Crystals of three elements compared by densities of states near the Fermi level

The densities of states near the Fermi level of 13 crystals of three elements were calculated with SIESTA 5.4.2 at the LDA level and are collected in the table. The geometries used here come from an earlier relaxation with rev-vdW-DF2. The mean atomic mass is not a calculated result but follows from the formula.

```
crystal    structure  DOS within 0.2 eV of the Fermi level (states/eV per atom)  mean atomic mass (u)
NbPI           P-6m2                                                       0.93                  83.6
CrPI           P-6m2                                                       0.62                  70.0
AlBP2           C2/m                                                       0.06                  24.9
MoPI           P-6m2                                                       0.90                  84.6
MoAsI          P-6m2                                                       0.93                  99.3
SiPI            P3m1                                                       0.31                  62.0
MoSnSe4         P2/m                                                       0.54                  88.4
GeSn2C3         P3m1                                                       0.24                  57.7
Si2GeC3         P3m1                                                       0.24                  27.5
Ga2Pb2Te5      P-3m1                                                       0.40                 132.4
ZrWS4           P2/m                                                       0.54                  67.2
ReMoSe4        P-6m2                                                       0.62                  99.7
MoSbI          P-6m2                                                       1.08                 114.9
```

The density of states near the Fermi level ranges from 0.06 states/eV per atom for AlBP2 to 1.08 states/eV per atom for MoSbI. The density of states near the Fermi level generally follows the mean atomic mass: where one is higher, the other is usually higher. The tendency does not hold for Ga2Pb2Te5 against NbPI: the mean atomic mass is higher for Ga2Pb2Te5 (132.4 u against 83.6 u), whereas its density of states near the Fermi level is lower (0.40 states/eV per atom against 0.93 states/eV per atom). The 6 crystals that contain iodine have a mean density of states near the Fermi level of 0.80 states/eV per atom, against 0.38 states/eV per atom for the rest. The series MoPI 0.90 states/eV per atom, MoAsI 0.93 states/eV per atom, MoSbI 1.08 states/eV per atom changes one element down a group, and the density of states near the Fermi level increases each time.